We calculated mean nearest-neighbour distance and minimum direct gap for 10 films with (11-20) faces with PBEsol in Quantum ESPRESSO, and the results are collected in the table below.

```
crystal           crystal structure    film  mean nearest-neighbour distance (Å)  minimum direct gap (eV)
BN(11-20)                  wurtzite   7.6 Å                                 1.49                     4.16
KSbO3(11-20)                    R-3  10.8 Å                                 2.10                     2.42
Ca3SeS2(11-20)                P-6m2   6.0 Å                                 2.69                     1.93
Pb2SeS(11-20)                  P3m1   4.2 Å                                 2.74                     1.56
Mg3ZnO4(11-20)                 R-3m   6.0 Å                                 2.00                     1.50
Rb2PdC2(11-20)                P-3m1   5.3 Å                                 2.06                     1.26
B4PN3(11-20)                   P3m1   6.7 Å                                 1.56                     1.09
Sc3InN4(11-20)                 R-3m   6.4 Å                                 2.08                     1.08
CaCd2P2(11-20)                P-3m1   8.5 Å                                 2.64                     0.72
AlInCu2O4(11-20)               R-3m   4.6 Å                                 1.85                     0.42
```

There is no obvious pattern connecting minimum direct gap with mean nearest-neighbour distance in the table. The minimum direct gap hardly differs between B4PN3(11-20) (1.09 eV) and Sc3InN4(11-20) (1.08 eV), while the mean nearest-neighbour distance clearly does (1.56 Å and 2.08 Å).